**Results for films with (110) faces: electron affinity and ionisation energy**

This table contains 8 films with (110) faces. Their electron affinity and ionisation energy were not taken from experiment but calculated with PBE+D4 in CP2K 2026.2. The geometries are those obtained from an earlier relaxation with PBEsol.

| crystal | crystal structure | film | electron affinity (eV) | ionisation energy (eV) |
|---|---|---|---|---|
| GaP(110) | zinc blende | 9.6 Å | 4.379 | 5.3 |
| ZnCdTe2(110) | I-42d | 8.9 Å | 3.177 | 4.9 |
| InP(110) | zinc blende | 14.5 Å | 4.208 | 5.3 |
| GaB2As3(110) | Cmc2_1 | 5.4 Å | 4.345 | 5.1 |
| InAs(110) | zinc blende | 8.6 Å | 4.009 | 4.9 |
| AlSb(110) | zinc blende | 8.7 Å | 4.232 | 5.0 |
| NaCl(110) | rock salt | 4.0 Å | 2.087 | 6.6 |
| AlCuTe2(110) | I-42d | 6.4 Å | 4.897 | 5.1 |

Within this set of crystals, the ionisation energy cannot be inferred from the electron affinity, since no clear connection between the two is present.